For 18 point defects in crystals that contain tantalum, we collect here the distance to the site's neighbours, density of states near the Fermi level and change in volume per atom as calculated with r2SCAN+rVV10 using the unnamed code.

| crystal | crystal structure | defect | mean distance to neighbours (Å) | DOS within 0.4 eV of the Fermi level (states/eV per atom) | change in volume (%) |
|---|---|---|---|---|---|
| Ta5NbN6 | Cm | Ru-doped, cell of 24 atoms | 2.30 | 0.2 | 0.70 |
| TaWMo2S8 | Pmm2 | I-doped, cell of 24 atoms | 2.75 | 0.2 | 1.31 |
| HfTa4C5 | R-3m | 20% N | 2.28 | 0.3 | −0.53 |
| TaAl5Rh4 | P4/mmm | Co-doped, cell of 40 atoms | 2.58 | 0.3 | −0.19 |
| TaWMo2N4 | P-6m2 | Mn-doped, cell of 32 atoms | 2.24 | 0.3 | 0.06 |
| TaPbS2 | P6_3/mmc | 25% Ga | 2.70 | 0.3 | −2.31 |
| TaW3Se4S4 | P3m1 | Al-doped, cell of 36 atoms | 2.56 | 0.3 | 0.89 |
| TaWN2 | Pmm2 | 8.33% C | 2.19 | 0.3 | 0.22 |
| TaPd3 | I4/mmm | Nb-doped, cell of 36 atoms | 2.78 | 0.4 | 0.06 |
| TaMoS4 | P-6m2 | Re-doped, cell of 24 atoms | 2.40 | 0.4 | −1.28 |
| HfTaSeS3 | P3m1 | Nb-doped, cell of 24 atoms | 2.48 | 0.4 | −2.00 |
| TaMoC2 | P-6m2 | O-doped, cell of 48 atoms | 2.25 | 0.4 | −0.17 |
| TaWSe2S2 | P3m1 | Sb-doped, cell of 24 atoms | 2.76 | 0.5 | 1.58 |
| Ta2Si | I4/mcm | As-doped, cell of 24 atoms | 2.64 | 0.5 | 0.46 |
| TaAlCoRu | P4mm | Ni-doped, cell of 32 atoms | 2.79 | 0.6 | −0.65 |
| Ta3Au | Pm-3n | V-doped, cell of 32 atoms | 2.99 | 1.0 | −0.67 |
| Ta | bcc | Y-doped, cell of 32 atoms | 2.95 | 1.2 | 1.27 |
| TaV2 | cubic Laves | Sc-doped, cell of 24 atoms | 3.02 | 1.5 | 1.21 |

The distance to the site's neighbours does not follow the change in volume per atom in any clear way across this set. Splitting the table helps here: the 5 crystals that contain tungsten average 0.81 % in change in volume per atom, the remaining ones −0.32 %.